# Density, formation energy and lattice parameter a of crystals of the NiAs type from calculation

The table below lists the density, formation energy and lattice parameter a of 7 crystals of the NiAs type, calculated at the HSE06 level with VASP. The column of mean atomic masses is derived from the formulas and is not a result of the calculations.

| crystal | density (g/cm³) | formation energy (eV/atom) | mean atomic mass (u) | a (Å) |
|---|---|---|---|---|
| PdTe | 9.1 | -0.4763 | 117 | 4.16 |
| AlAs | 4.7 | -0.3331 | 51 | 3.74 |
| AuSn | 11.4 | -0.1368 | 158 | 4.36 |
| MgS | 2.7 | -1.5407 | 28 | 3.64 |
| PbTe | 7.9 | -0.4316 | 167 | 4.53 |
| ZrS | 5.9 | -1.7274 | 62 | 3.37 |
| AlSb | 5.3 | -0.0192 | 74 | 4.13 |

Among the crystals in the table, PbTe has the largest lattice parameter a (4.53 Å), whereas ZrS has the smallest (3.37 Å). The mean atomic mass and the lattice parameter a tend to increase together, so that crystals whose mean atomic mass is higher mostly show a larger lattice parameter a. Not all pairs follow the trend. For ZrS, the mean atomic mass is higher than for AlAs (62 u against 51 u), while the lattice parameter a of ZrS (3.37 Å) is smaller than that of AlAs (3.74 Å).